# Calculated distance to the site's neighbours and density of states near the Fermi level of point defects in crystals that contain rhodium

For each of 11 point defects in crystals that contain rhodium, the table gives the distance to the site's neighbours and density of states near the Fermi level as calculated with PBEsol in VASP.

| crystal | crystal structure | defect | mean distance to neighbours (Å) | DOS within 0.4 eV of the Fermi level (states/eV per atom) |
|---|---|---|---|---|
| PtRhRu2 | P3m1 | 6.25% Co | 2.664 | 1.237 |
| FeRh | CsCl type | Ag-doped, cell of 32 atoms | 2.613 | 1.092 |
| Co3Rh | P-6m2 | 25% Pd | 2.573 | 1.073 |
| Cu4AgRh3 | P3m1 | 6.25% Mn | 2.628 | 0.844 |
| Rh3Te2 | Cmcm | 8.33% Br | 2.665 | 0.666 |
| ScRh3B | Pm-3m | 12.5% C | 2.008 | 0.502 |
| Al2Cu2Rh | R3m | 25% Si | 2.600 | 0.453 |
| Al4Ni3Rh | P4/mmm | Cu-doped, cell of 32 atoms | 2.499 | 0.447 |
| Al6Ni5Rh | P4/mmm | 8.33% Si | 2.435 | 0.382 |
| Cd2Rh | P4/mmm | 25% Pd, −0.8% biaxial strain in the (001) plane | 2.774 | 0.313 |
| Al5Rh2Ru3 | C2/m | 20% Sn | 2.630 | 0.287 |

- The values of distance to the site's neighbours span the interval between ScRh3B with 12.5% C, with 2.008 Å, and Cd2Rh with 25% Pd, with 2.774 Å.
- In this table the distance to the site's neighbours and the density of states near the Fermi level show no clear relation.
- Although their distances to the site's neighbours are almost equal, at 2.573 Å and 2.600 Å, Co3Rh with 25% Pd and Al2Cu2Rh with 25% Si differ clearly in density of states near the Fermi level: 1.073 states/eV per atom against 0.453 states/eV per atom.